Table of calculated density, minimum direct gap and volume per atom: crystals of three elements

This table gives calculated values, not measured ones: the density, minimum direct gap and volume per atom of 11 crystals of three elements, obtained with PBE+D3 in CP2K. The formula alone fixes the mean atomic mass, so this column is not a calculated result.

| crystal | structure | density (g/cm³) | mean atomic mass (u) | minimum direct gap (eV) | volume per atom (Å³) |
|---|---|---|---|---|---|
| Cs3HI2 | P4/mmm | 3.120 | 109 | 3.0 | 57.97 |
| BaIF | half-Heusler | 4.283 | 94 | 4.8 | 36.60 |
| SrCd2As2 | P-3m1 | 5.983 | 92 | 0.2 | 25.66 |
| In2Pb2O5 | Ima2 | 7.914 | 80 | 1.2 | 16.88 |
| Zn2As3I | C2/c | 5.626 | 80 | 1.2 | 23.73 |
| Ca4Te3Se | P-4m2 | 3.549 | 78 | 2.4 | 36.38 |
| InAgCl4 | C2/m | 3.968 | 61 | 1.7 | 25.42 |
| Rb2SnCl6 | Fm-3m | 3.030 | 56 | 2.2 | 30.59 |
| LaGaO3 | Imma | 7.033 | 51 | 3.3 | 12.12 |
| K5LiSe3 | P-62m | 2.346 | 49 | 1.4 | 34.56 |
| SrCO3 | Pnma | 3.667 | 30 | 4.5 | 13.37 |

SrCd2As2 marks the lower end of the minimum direct gap values with 0.2 eV, and BaIF the upper end with 4.8 eV. Across these crystals, knowing the density tells little about the minimum direct gap.